# Calculated band gap and density for crystals of space group Fm-3m

For 8 crystals of space group Fm-3m, band gap and density were calculated with WC using GPAW 26.7.0 and are tabulated below.

```
crystal  band gap (eV)  density (g/cm³)
Rh7Sn              0.0            12.13
Ag3Sn              0.0             9.95
Ge3Sn              0.0             6.87
TiNiF6             1.4             3.23
PbF3               1.8             4.92
SnF3               2.7             3.60
GeF3               3.3             3.33
SiF3               4.0             2.42
```

Along SiF3 4.0 eV, GeF3 3.3 eV, SnF3 2.7 eV, PbF3 1.8 eV, where one element descends its group, the band gap falls steadily. As the band gap rises, the density mostly falls.

Compared with TiNiF6, SnF3 has the larger band gap (2.7 eV against 1.4 eV), yet its density of 3.60 g/cm³ is higher than the 3.23 g/cm³ of TiNiF6. The 5 crystals that contain fluorine have a mean band gap of 2.6 eV, the others one of 0.0 eV. Band gaps calculated with WC are usually smaller than measured ones.